# Crystals that contain aluminium and their formation energy and mean nearest-neighbour distance

Here we look at 14 crystals that contain aluminium. For each one, LDA calculations in SIESTA gave the formation energy and mean nearest-neighbour distance shown in the table.

```
crystal      structure  formation energy (eV/atom)  mean nearest-neighbour distance (Å)
Al3GaO6             R3                       -3.31                                1.857
ZnAl3GaCdO8        R3m                       -2.73                                1.929
Al2NiRu         P4/mmm                       -0.73                                2.509
Ti2Al9NiPt3         R3                       -0.53                                2.515
Al2NiCu         P4/mmm                       -0.49                                2.472
Al3GaIn2P6          Cm                       -0.42                                2.380
Al2Ni             Immm                       -0.41                                2.502
TiNbAl4           Amm2                       -0.41                                2.679
AlCuAu2          I-4m2                       -0.30                                2.666
TiAl2W            Cmmm                       -0.22                                2.709
AlGaIn4Sb6          Cm                       -0.10                                2.730
AlCoCuW           P4mm                        0.01                                2.436
Al4B4Sb5As3       P3m1                        0.15                                2.320
Al3B5Sb8          Imm2                        0.60                                2.291
```

Al3B5Sb8 has the highest formation energy, 0.60 eV/atom, and Al3GaO6 the lowest, -3.31 eV/atom. There is no clear tendency between formation energy and mean nearest-neighbour distance among these crystals. Mean formation energy: -1.64 eV/atom for the 4 crystals that contain gallium, -0.23 eV/atom for all others.